The following table holds results for 8 crystals with the zinc-blende structure, namely their volume per atom and density. These were computed with RPBE+D4 in VASP. The mean atomic mass in the table is not a result of the calculations. It follows directly from the chemical formula.

| crystal | volume per atom (Å³) | mean atomic mass (u) | density (g/cm³) |
|---|---|---|---|
| GaSb | 28.0 | 95.7 | 5.67 |
| CuI | 26.4 | 95.2 | 5.99 |
| CdS | 25.2 | 72.2 | 4.76 |
| AuW | 23.8 | 190.4 | 13.30 |
| ZnSe | 22.6 | 72.2 | 5.31 |
| ZnS | 19.3 | 48.7 | 4.19 |
| BP | 11.1 | 20.9 | 3.13 |
| SiC | 10.1 | 20.0 | 3.28 |

Of the crystals in the table, GaSb has the largest volume per atom, at 28.0 Å³, and SiC has the smallest, at 10.1 Å³. In this table, a larger volume per atom mostly goes along with a higher mean atomic mass. One exception is CuI compared with AuW: its volume per atom is larger, 26.4 Å³ against 23.8 Å³, but its mean atomic mass of 95.2 u is lower than the 190.4 u of AuW.